# Electron affinity, ionisation energy and band gap of films that contain tin

Ran 8 films that contain tin in VASP with optB86b-vdW. The table lists the resulting electron affinity, ionisation energy and band gap. Structures were relaxed beforehand with a different method, r2SCAN.

```
crystal            crystal structure             film  electron affinity (eV)  ionisation energy (eV)  band gap (eV)
GeSn2Te2Se(11-20)               P3m1            6.4 Å                   4.319                    4.91           0.59
Si2GeSnC2(010)                    Cm            6.9 Å                   4.652                    4.88           0.23
SnPb2Se3(100)                 I4/mmm            8.6 Å                   3.900                    4.74           0.84
Sn3TeSeS(11-20)                 P3m1            8.5 Å                   3.849                    4.66           0.82
SiGeSn(11-20)                   P3m1  8.3 Å, H-capped                   3.622                    4.62           1.00
Ge3Sn(11-20)                     R3m  8.3 Å, H-capped                   3.832                    4.54           0.71
Mg2SnS3(10-10)                 P-3m1            9.8 Å                   3.468                    4.42           0.95
IrSnSe(100)                   P2_1/c           11.8 Å                   4.232                    4.41           0.18
```

For band gap, SiGeSn(11-20) is at the top with 1.00 eV and IrSnSe(100) at the bottom with 0.18 eV. Crystals with a larger band gap mostly have a smaller electron affinity. Not without exceptions. Not all pairs follow. For SnPb2Se3(100), band gap is 0.84 eV and electron affinity is 3.900 eV. For Ge3Sn(11-20), band gap is 0.71 eV and electron affinity is 3.832 eV. So the larger band gap comes with the larger electron affinity here.